## Calculated bulk modulus and maximum zone-centre phonon frequency without LO shift of crystals of space group Amm2 that contain oxygen

Using SevenNet-0 in SevenNet, we obtain the bulk modulus and maximum zone-centre phonon frequency without LO shift of 11 crystals of space group Amm2 that contain oxygen. The table below lists the results.

```
crystal     bulk modulus (GPa)  max. phonon at Γ, no LO shift (cm⁻¹)
CsRbCu2O4                   29                                 585.4
Ca2NbBiO6                   43                                 811.2
Na2TaNbO6                   56                                 867.5
ScTaPb2O6                  101                                 721.8
Ba2NbFeO6                  120                                 643.9
CaHf2PbO6                  124                                 758.2
SrHf2PbO6                  131                                 763.4
MgZnSn4O10                 133                                 698.7
MgZr4ZnO10                 141                                 672.5
BaHf2PbO6                  144                                 760.4
Hf3NbO8                    164                                 622.3
```

Across the table, the bulk modulus gives no clear indication of the maximum zone-centre phonon frequency without LO shift. The mean bulk modulus is 141 GPa among the 4 crystals that contain hafnium and 89 GPa among the others. Whether every crystal in this list can be made remains open, since calculations like these do not address it. Some are known only on paper.